**The effective hole mass and band gap of crystals of four elements from calculation**

I ran vdW-DF-cx calculations in VASP for 7 crystals of four elements, and the table gives their effective hole mass and band gap. I took the structures from an earlier relaxation with PBEsol.

```
crystal             hole mass (mₑ)  band gap (eV)
CsGeI2Br (Pmm2)              0.075          0.580
CsGeI2Cl (Pmm2)              0.099          0.719
CsGeI2F (Pm)                 0.238          0.942
Si8GeSnC10 (Pm)              0.623          0.993
Na2CdSnS4 (I-42m)            0.817          1.974
HfTiPb2O6 (P4/mmm)           0.441          2.302
ZrHf2SiO8 (I-4m2)            2.906          4.257
```

The band gap is largest for ZrHf2SiO8 (4.257 eV) and smallest for CsGeI2Br (0.580 eV). Crystals with a larger effective hole mass mostly have a larger band gap as well. The tendency does not hold for Si8GeSnC10 and HfTiPb2O6. With 0.623 mₑ against 0.441 mₑ, Si8GeSnC10 has the larger effective hole mass, but its band gap, 0.993 eV, is smaller than that of HfTiPb2O6, 2.302 eV. Crystals that contain germanium (4 of them) average 0.808 eV in band gap, while the others average 2.844 eV.